# Calculated lattice parameter a and density of crystals with the cubic perovskite structure

This table holds calculated lattice parameter a and density of 13 crystals with the cubic perovskite structure. Method: PBE, program: VASP. Unlike the other columns, mean atomic mass needs no calculation beyond the formula.

| crystal | mean atomic mass (u) | a (Å) | density (g/cm³) |
|---|---|---|---|
| PtTeSe3 | 111.9 | 4.96 | 7.6 |
| BaWF3 | 75.6 | 4.40 | 7.4 |
| YWF3 | 65.9 | 4.30 | 6.9 |
| MgWSe3 | 89.0 | 4.81 | 6.6 |
| CuAuS3 | 71.3 | 4.56 | 6.3 |
| TiNbTe3 | 104.7 | 5.23 | 6.1 |
| ZnRhSe3 | 81.0 | 4.92 | 5.7 |
| HfTiS3 | 64.5 | 4.60 | 5.5 |
| MnCrSe3 | 68.8 | 4.76 | 5.3 |
| PdRuS3 | 60.7 | 4.58 | 5.2 |
| ScSbSe3 | 80.7 | 5.13 | 5.0 |
| NaHgF3 | 56.1 | 4.56 | 4.9 |
| NaRuS3 | 44.0 | 4.68 | 3.6 |

PtTeSe3 has the highest density in the table, 7.6 g/cm³, and NaRuS3 the lowest, 3.6 g/cm³. A higher mean atomic mass is mostly found in crystals whose density is higher. BaWF3 does not fit this trend. Its density is higher than that of TiNbTe3 (7.4 g/cm³ against 6.1 g/cm³), yet its mean atomic mass is lower (75.6 u against 104.7 u). Although the atoms of TiNbTe3 are heavier than those of BaWF3, TiNbTe3 is less dense. The reason is volume per atom: 28.54 Å³ for TiNbTe3, 17.08 Å³ for BaWF3. The tendency also fails for YWF3 and ZnRhSe3. With 6.9 g/cm³ against 5.7 g/cm³, YWF3 has the higher density, while its mean atomic mass is lower: 65.9 u against 81.0 u. More room per atom explains why ZnRhSe3 is less dense than YWF3 even with heavier atoms: the volume per atom is 23.75 Å³ for ZnRhSe3 and 15.87 Å³ for YWF3. Mean density: 7.0 g/cm³ for the 3 crystals that contain tungsten, 5.5 g/cm³ for the rest.